Computed c-axis product of resistivity and mean free path and Fermi velocity for crystals of space group I-4m2

All values of c-axis product of resistivity and mean free path and Fermi velocity in the table refer to 6 crystals of space group I-4m2 and were computed with VASP at the PBEsol level.

```
crystal   c-axis product of resistivity and mean free path (×10⁻¹⁶ Ω m²)  mean Fermi velocity (×10⁵ m/s)
InNiAu2                                                              7.6                           6.649
SiSn                                                                 7.9                          12.538
Fe2CoNi                                                              8.0                           2.860
TiGaAgRu                                                            16.5                           3.714
TiAlAgRu                                                            18.2                           3.399
Cu2AgIr                                                             24.2                           2.614
```

The largest c-axis product of resistivity and mean free path in the table is found for Cu2AgIr, at 24.2 ×10⁻¹⁶ Ω m², and the smallest for InNiAu2, at 7.6 ×10⁻¹⁶ Ω m². A smaller c-axis product of resistivity and mean free path is mostly found in crystals whose Fermi velocity is higher. This trend does not hold for every pair, however. Of SiSn and InNiAu2, SiSn has the higher Fermi velocity (12.538 ×10⁵ m/s against 6.649 ×10⁵ m/s), yet its c-axis product of resistivity and mean free path (7.9 ×10⁻¹⁶ Ω m²) is larger than that of InNiAu2 (7.6 ×10⁻¹⁶ Ω m²). A mean c-axis product of resistivity and mean free path of 19.6 ×10⁻¹⁶ Ω m² is found for the 3 crystals that contain silver, against 7.8 ×10⁻¹⁶ Ω m² for the remaining crystals.